### Computed substitution energy, density of states near the Fermi level and change in volume per atom across phosphorus-doped crystals

Below you'll find substitution energy, density of states near the Fermi level and change in volume per atom of 13 phosphorus-doped crystals, as calculated with PBE+D3(BJ) in GPAW 26.7.0.

<table>
<tr><th>crystal</th><th>crystal structure</th><th>defect</th><th>substitution energy (eV)</th><th>DOS within 0.4 eV of the Fermi level (states/eV per atom)</th><th>change in volume (%)</th></tr>
<tr><td>Pt2Te2SeS</td><td>P3m1</td><td>P-doped, cell of 24 atoms</td><td>0.3</td><td>0.272</td><td>−0.286</td></tr>
<tr><td>PtSnSe3S</td><td>P3m1</td><td>P-doped, cell of 24 atoms</td><td>0.5</td><td>0.232</td><td>−2.195</td></tr>
<tr><td>HfTiTe2Se2</td><td>P3m1</td><td>P-doped, cell of 24 atoms</td><td>0.9</td><td>0.323</td><td>−2.219</td></tr>
<tr><td>TaSe2</td><td>P6_3mc</td><td>P-doped, cell of 36 atoms</td><td>1.2</td><td>0.647</td><td>−0.935</td></tr>
<tr><td>NbWSe4</td><td>P-3m1</td><td>P-doped, cell of 36 atoms</td><td>1.4</td><td>0.397</td><td>−0.432</td></tr>
<tr><td>TaS2</td><td>CdI2 type</td><td>P-doped, cell of 27 atoms</td><td>1.4</td><td>0.433</td><td>−0.385</td></tr>
<tr><td>NbSeS</td><td>P-3m1</td><td>P-doped, cell of 24 atoms</td><td>1.6</td><td>0.692</td><td>−0.862</td></tr>
<tr><td>HfTeS</td><td>P3m1</td><td>P-doped, cell of 27 atoms</td><td>1.6</td><td>0.186</td><td>−0.283</td></tr>
<tr><td>VMoS4</td><td>P-6m2</td><td>P-doped, cell of 24 atoms</td><td>1.8</td><td>0.403</td><td>−1.124</td></tr>
<tr><td>NbMoSe3S</td><td>P3m1</td><td>P-doped, cell of 36 atoms</td><td>2.0</td><td>0.383</td><td>0.043</td></tr>
<tr><td>TaWSe3S</td><td>P3m1</td><td>P-doped, cell of 24 atoms</td><td>2.0</td><td>0.392</td><td>0.000</td></tr>
<tr><td>TaMoSeS3</td><td>P3m1</td><td>P-doped, cell of 24 atoms</td><td>2.2</td><td>0.366</td><td>−0.231</td></tr>
<tr><td>NbMo3SeS7</td><td>P3m1</td><td>P-doped, cell of 36 atoms</td><td>2.2</td><td>0.213</td><td>−0.162</td></tr>
</table>

For P-doped HfTiTe2Se2 the change in volume per atom is −2.219 %, the smallest in the set, whereas P-doped NbMoSe3S reaches 0.043 %, the largest. Crystals with a larger change in volume per atom mostly have a higher substitution energy as well, though not in every case. Against the tendency, P-doped Pt2Te2SeS and P-doped VMoS4 stand the other way round in substitution energy: P-doped Pt2Te2SeS has the larger change in volume per atom (−0.286 % vs. −1.124 %), but a substitution energy of 0.3 eV, which is lower than 1.8 eV. Between P-doped Pt2Te2SeS and P-doped HfTeS there is little difference in change in volume per atom (−0.286 % vs. −0.283 %), but a clear one in substitution energy (0.3 eV vs. 1.6 eV). Each defect is neutral, and the energies assume atoms are exchanged with the pure elements.